Minimum direct gap and electron affinity of films that contain phosphorus

Ran 8 films that contain phosphorus in GPAW with MS2. The table lists the resulting minimum direct gap and electron affinity. Before these runs, all structures were relaxed with PBEsol.

```
crystal,crystal structure,film,minimum direct gap (eV),electron affinity (eV)
Ga3AsP2(100),I-4m2,3.9 Å,2.00,3.50
GaIn3As2P2(010),Cm,4.2 Å,2.09,3.63
Al2GaP3(11-20),P3m1,3.9 Å,2.60,3.71
AlGaAsP(010),Pmc2_1,6.8 Å,1.65,3.97
Ga2PN(11-20),R3m,7.0 Å,1.32,4.23
GaAlP2(11-20),R3m,7.7 Å,1.94,4.28
GaP(110),zinc blende,9.6 Å,1.80,4.43
Al4GaP5(100),I-4,8.6 Å,1.21,4.82
```

As minimum direct gap goes up, electron affinity mostly goes down. A few rows do not fit. Not all pairs follow. For Al2GaP3(11-20), minimum direct gap is 2.60 eV and electron affinity is 3.71 eV. For Ga3AsP2(100), minimum direct gap is 2.00 eV and electron affinity is 3.50 eV. So the larger minimum direct gap comes with the larger electron affinity here. Split the table. The 3 crystals that contain arsenic have a mean electron affinity of 3.70 eV. The remaining ones have 4.29 eV. Al4GaP5(100) has the largest electron affinity in the table, 4.82 eV. Ga3AsP2(100) has the smallest, 3.50 eV.